Mean nearest-neighbour distance and maximum atomic spin moment of crystals that contain iridium

We calculated the mean nearest-neighbour distance and maximum atomic spin moment of 7 crystals that contain iridium with PBE in CP2K. The results are collected in the table below. The column with the mean atomic mass was not calculated. It is obtained from the formula of each crystal.

| crystal | structure | mean atomic mass (u) | mean nearest-neighbour distance (Å) | max. spin moment of an atom (μB) |
|---|---|---|---|---|
| NiIr3 | Cu3Au type | 158.8 | 2.6898 | 0.60 |
| MnIrSb | half-Heusler | 123.0 | 2.6642 | 3.77 |
| Ba2IrBiO6 | Fm-3m | 77.2 | 2.2332 | 1.16 |
| Al2CoIr | P2_1 | 76.3 | 2.4379 | 0.66 |
| PtIrO4 | Cmmm | 75.2 | 1.9859 | 0.22 |
| Ba2SrIrO6 | Fm-3m | 65.0 | 2.2126 | 1.52 |
| Ba2CaIrO6 | Fm-3m | 60.3 | 2.1902 | 1.46 |

Crystals with a higher mean atomic mass mostly have a larger mean nearest-neighbour distance as well. This is a tendency, not a strict rule. Compare Ba2IrBiO6 and Al2CoIr. Ba2IrBiO6 has the higher mean atomic mass, 77.2 u against 76.3 u. Its mean nearest-neighbour distance, however, is smaller: 2.2332 Å against 2.4379 Å. Among these crystals, the mean nearest-neighbour distance ranges from 1.9859 Å for PtIrO4 to 2.6898 Å for NiIr3.